# Computed density and lattice parameter a for crystals of space group P4_2/mnm that contain iron

The table below collects the density and lattice parameter a for 7 crystals of space group P4_2/mnm that contain iron, computed with PET-OMat-S in UPET. The mean atomic mass column isn't a calculated result, since it simply follows from the formula.

| crystal | mean atomic mass (u) | density (g/cm³) | a (Å) |
|---|---|---|---|
| Fe2TeO6 | 37.3 | 5.5 | 4.68 |
| FeF2 | 31.3 | 4.1 | 4.81 |
| Ta2FeO6 | 57.1 | 7.9 | 4.82 |
| Fe2TeS6 | 48.0 | 4.2 | 5.56 |
| Ga3Fe | 66.3 | 6.8 | 6.26 |
| In3Fe | 100.1 | 7.8 | 6.87 |
| Tl3Fe | 167.2 | 11.2 | 7.11 |

Broadly, crystals with a higher mean atomic mass also have a higher density, though not every pair follows this. Not every pair fits. With 48.0 u, Fe2TeS6 has a higher mean atomic mass than Fe2TeO6 (37.3 u), and still its density of 4.2 g/cm³ is lower than that of Fe2TeO6, 5.5 g/cm³. The heavier atoms of Fe2TeS6 would push its density up, but they take up more room, 18.971 Å³ per atom against 11.211 Å³ for Fe2TeO6. Density is mean atomic mass over volume per atom, so Fe2TeS6 ends up less dense. Here is a group trend. Moving one element down its column of the periodic table, the density grows each time: Ga3Fe 6.8 g/cm³, In3Fe 7.8 g/cm³, Tl3Fe 11.2 g/cm³.